The table lists the surface energy and minimum direct gap of 15 films that contain nitrogen, calculated with PBEsol in GPAW 26.7.0.

```
crystal         crystal structure    film  surface energy (J/m²)  minimum direct gap (eV)
CsCNO(100)                   Pnma   3.9 Å                  0.099                     4.56
MgSiN2(110)                 I-42d  14.7 Å                  2.199                     2.95
ZrSiN2F2(010)                Fdd2   9.8 Å                  0.934                     2.84
AlBN2(11-20)                  R3m   8.5 Å                  1.304                     2.59
NaNO2(110)                   Imm2   8.9 Å                  0.115                     2.52
TaNO(110)                    C2/m   3.7 Å                  0.888                     2.40
ScInN2(010)                  Pmmn   9.1 Å                  1.055                     1.89
AlNO4(001)                   P2_1   7.9 Å                 −1.084                     1.84
Sc2InN3(110)               I4/mmm   4.5 Å                  1.125                     1.04
YScAlN3(11-20)               P3m1   8.0 Å                  2.321                     0.94
AlBAsN(11-20)                 R3m   9.8 Å                  1.193                     0.89
Ca2HN(10-10)                P-3m1  15.0 Å                  0.864                     0.72
HgSnN2(11-20)                P3m1   5.3 Å                  0.928                     0.56
ZnGeN2(11-20)                P3m1   6.4 Å                  1.281                     0.53
In2AsN(11-20)                 R3m   7.7 Å                  0.385                     0.50
```

No crystal in the table exceeds YScAlN3(11-20) in surface energy (2.321 J/m²), and none falls below AlNO4(001) (−1.084 J/m²). No trend linking minimum direct gap to surface energy is evident in the data. For the 4 members that contain oxygen, the mean surface energy is 0.004 J/m². For all other members it is 1.235 J/m².